We calculated the volume per atom and density of 16 crystals of space group Pmm2 with PBE as implemented in VASP 6.6.1, and the values are collected in the table. Unlike the other columns, the mean atomic mass was derived from the chemical formula rather than from the calculations.

| crystal | volume per atom (Å³) | mean atomic mass (u) | density (g/cm³) |
|---|---|---|---|
| Al7GaAs4P4 | 22.2 | 42.64 | 3.194 |
| Ga4Sb3P | 27.5 | 84.39 | 5.096 |
| In8Sb3As5 | 32.2 | 103.65 | 5.353 |
| Cu2ZnSnSe4 | 24.1 | 78.38 | 5.408 |
| AlTlAsP | 25.8 | 84.31 | 5.434 |
| Zr3Ti4TaSi8 | 16.1 | 54.42 | 5.619 |
| MgZnHg2Te2Se2 | 31.0 | 113.00 | 6.053 |
| Zr2HfVO8 | 11.0 | 44.99 | 6.808 |
| TiTa2MoSi8 | 14.7 | 60.87 | 6.864 |
| KHf2BiO6 | 14.4 | 70.11 | 8.098 |
| In3Cu2Ag2Sn | 20.3 | 100.75 | 8.236 |
| AlCu6Bi | 14.6 | 77.15 | 8.771 |
| CoCu5Sn2 | 14.2 | 76.76 | 8.964 |
| InNi6Bi | 13.6 | 84.49 | 10.333 |
| HfNbW2C4 | 11.4 | 85.89 | 12.521 |
| MnAuIr2 | 15.2 | 159.09 | 17.422 |

On the whole, the density and the volume per atom moved in opposite directions: crystals whose density was higher mostly had a smaller volume per atom. For MnAuIr2 and Zr2HfVO8, the relation was reversed: MnAuIr2 had the higher density (17.422 g/cm³, compared with 6.808 g/cm³), yet its volume per atom (15.2 Å³) was larger than that of Zr2HfVO8 (11.0 Å³). Although MnAuIr2 has the larger volume per atom, it is the denser of the two because its atoms are heavier on average, with a mean atomic mass of 159.09 u against 44.99 u for Zr2HfVO8. A further exception was found for MgZnHg2Te2Se2 and Al7GaAs4P4. Although the density of MgZnHg2Te2Se2 was higher (6.053 g/cm³ vs. 3.194 g/cm³), its volume per atom of 31.0 Å³ was larger than the 22.2 Å³ of Al7GaAs4P4. The mean atomic mass of MgZnHg2Te2Se2 is 113.00 u, against 42.64 u for Al7GaAs4P4. This heavier average mass makes MgZnHg2Te2Se2 the denser crystal even though its volume per atom is larger. Among these crystals, the volume per atom reached its maximum of 32.2 Å³ for In8Sb3As5 and its minimum of 11.0 Å³ for Zr2HfVO8. Grouping the crystals showed that the 3 that contain arsenic had an average volume per atom of 26.7 Å³, while the remaining ones had an average of 17.5 Å³.